Computed minimum optical phonon frequency and maximum zone-centre phonon frequency without LO shift of crystals that contain copper

Calculations with PET-OMat-S in UPET supplied the minimum optical phonon frequency and maximum zone-centre phonon frequency without LO shift shown here for 11 crystals that contain copper.

```
crystal	structure	min. optical phonon at Γ (cm⁻¹)	max. phonon at Γ, no LO shift (cm⁻¹)
NiCu2Sn	P-6m2	91.6	282.3
Al2CuRu	Amm2	95.5	382.1
CuRuMo2	P4mm	70.2	218.0
ZrTlCuN2	P-4m2	34.8	493.7
CoCu	P2/m	99.5	265.8
Cu4HN	P-43m	55.8	1234.3
Cu4AgCl5	Immm	-134.1	207.2
CoNi2Cu3	Cm	104.4	267.4
CoCu3	Cmme	-97.7	277.0
FeCuPt2F12	P-1	71.3	557.2
CoNi2Cu6Pt3	Pmm2	40.8	255.2
```

Among all entries, CoNi2Cu3 shows the highest minimum optical phonon frequency (104.4 cm⁻¹) and Cu4AgCl5 the lowest (-134.1 cm⁻¹). In this set, knowing the minimum optical phonon frequency of a crystal says little about its maximum zone-centre phonon frequency without LO shift. Imaginary phonon frequencies are listed here as negative numbers. Where one appears, the structure is not stable in this form. Some of these crystals exist only on paper. Calculations of this kind cannot show whether all of them can be made.